For 13 crystals that contain selenium, the extinction coefficient at 193 nm, onset of strong absorption and density were calculated with PBEsol using VASP 6.6.1, and the results are collected in the following table.

| crystal | extinction coefficient at 193 nm | onset of absorption above 10 per μm (eV) | density (g/cm³) |
|---|---|---|---|
| Mg4SeO3 (Pm-3m) | 1.05 | 4.335 | 3.710 |
| CaWSe4 (I4_1/a) | 1.38 | 1.331 | 5.561 |
| ZrZnAg2Se4 (I-42m) | 1.49 | 2.010 | 5.600 |
| ZrZnCuAgSe4 (I-4) | 1.50 | 1.806 | 5.586 |
| Mg3ZnSe2S2 (Pm) | 1.54 | 3.547 | 3.202 |
| LaSeO (Cmce) | 1.59 | 1.790 | 6.391 |
| Zr2Zn2Cu3AgSe8 (C2) | 1.61 | 1.736 | 5.636 |
| Mg3ZnSe2S2 (Cmm2) | 1.66 | 3.534 | 3.201 |
| MgAg2SnSe4 (I-4) | 1.87 | 1.397 | 5.242 |
| AlGaAg2Se4 (I-4) | 2.04 | 2.074 | 5.393 |
| AlCuSe2 (P6_3/mmc) | 2.29 | 2.333 | 4.752 |
| AlGaCu2Se4 (I-4) | 2.30 | 1.762 | 5.227 |
| Mg4Se3O (Pm-3m) | 2.32 | 3.179 | 4.046 |

On the whole, a higher density goes with a lower onset of strong absorption in this table. For ZrZnAg2Se4 and MgAg2SnSe4 the tendency does not hold. With 5.600 g/cm³, the density of ZrZnAg2Se4 is higher than the 5.242 g/cm³ of MgAg2SnSe4, yet its onset of strong absorption, 2.010 eV, is higher than 1.397 eV.

Likewise, LaSeO has a higher density than CaWSe4 (6.391 g/cm³ versus 5.561 g/cm³), while its onset of strong absorption is higher, with 1.790 eV for LaSeO against 1.331 eV for CaWSe4. With 4.335 eV, Mg4SeO3 shows the highest onset of strong absorption of the set, whereas CaWSe4, at 1.331 eV, shows the lowest onset of strong absorption. Taken on their own, the 5 crystals that contain magnesium give a mean onset of strong absorption of 3.198 eV, against 1.855 eV for the rest.